### Computed densities of states near the Fermi level of crystals that contain niobium

For 14 crystals that contain niobium, the densities of states near the Fermi level given below were computed with VASP at the MS2 level. The crystal structures were relaxed beforehand with r2SCAN. Unlike the other columns, the mean atomic mass is determined by the formula alone and not by the calculations.

```
crystal       structure  DOS within 0.2 eV of the Fermi level (states/eV per atom)  mean atomic mass (u)
Nb2AlCN2           I4mm                                                       0.27                 42.14
Nb2VN3              R32                                                       0.11                 46.46
Zr2TiNbSi2C2       Pmm2                                                       0.48                 50.43
NbN            P6_3/mmc                                                       0.54                 53.46
NbN           NiAs type                                                       0.19                 53.46
Nb2SiC             Pmmn                                                       0.52                 56.48
HfTiNb2C2N2        P3m1                                                       0.22                 58.03
Nb4N3            I4/mmm                                                       0.39                 59.09
Nb2Cd3P4          P-43m                                                       0.64                 71.88
Ta3Nb2C5           C2/m                                                       0.34                 78.87
HfTa2NbC4          Pmm2                                                       0.31                 85.17
Nb2Cd3As4         P-43m                                                       0.69                 91.41
Nb2NiPt            P2/m                                                       0.95                109.90
NbIr2Mo5          P-4m2                                                       1.11                119.64
```

The density of states near the Fermi level ranges from 0.11 states/eV per atom for Nb2VN3 to 1.11 states/eV per atom for NbIr2Mo5. With some exceptions, the crystals with a higher mean atomic mass also show a higher density of states near the Fermi level.

This tendency is not without exceptions. Although HfTa2NbC4 has the higher mean atomic mass (85.17 u against 53.46 u for NbN (P6_3/mmc)), its density of states near the Fermi level of 0.31 states/eV per atom is lower than that of NbN (P6_3/mmc), 0.54 states/eV per atom. Another deviation is found for HfTiNb2C2N2 relative to Zr2TiNbSi2C2. Despite a higher mean atomic mass (58.03 u versus 50.43 u), HfTiNb2C2N2 has a density of states near the Fermi level of 0.22 states/eV per atom, which is lower than the 0.48 states/eV per atom obtained for Zr2TiNbSi2C2. For the 6 entries that contain nitrogen, the mean density of states near the Fermi level amounts to 0.29 states/eV per atom, as against 0.63 states/eV per atom for the rest.